For 6 point defects in crystals that contain scandium, I calculated the distance to the site's neighbours and change in volume per atom with SCAN, using VASP. The values are collected below.

| crystal | crystal structure | defect | mean distance to neighbours (Å) | change in volume (%) |
|---|---|---|---|---|
| Sc2GaN3 | C2/m | Hf-doped, cell of 24 atoms | 2.196 | 0.1 |
| ScAlIn2N4 | P-42m | 25% Cd | 2.225 | 0.6 |
| Sc3AlInN5 | I4mm | 20% C | 2.318 | 2.6 |
| YScInN3 | Imm2 | 16.7% C, −1% biaxial strain in the (100) plane | 2.359 | 1.4 |
| Y3Sc5N8 | Cmm2 | 6.25% C | 2.365 | 0.8 |
| LiScSn | half-Heusler | Pb-doped, cell of 24 atoms | 2.975 | 4.0 |

The largest distance to the site's neighbours in the table belongs to Pb-doped LiScSn (2.975 Å), and the smallest to Hf-doped Sc2GaN3 (2.196 Å). There is a general tendency for the change in volume per atom to be larger in crystals whose distance to the site's neighbours is larger, with some departures. This does not hold for Y3Sc5N8 with 6.25% C and Sc3AlInN5 with 20% C. Although the distance to the site's neighbours of Y3Sc5N8 with 6.25% C is larger (2.365 Å compared with 2.318 Å), its change in volume per atom is smaller (0.8 % compared with 2.6 %).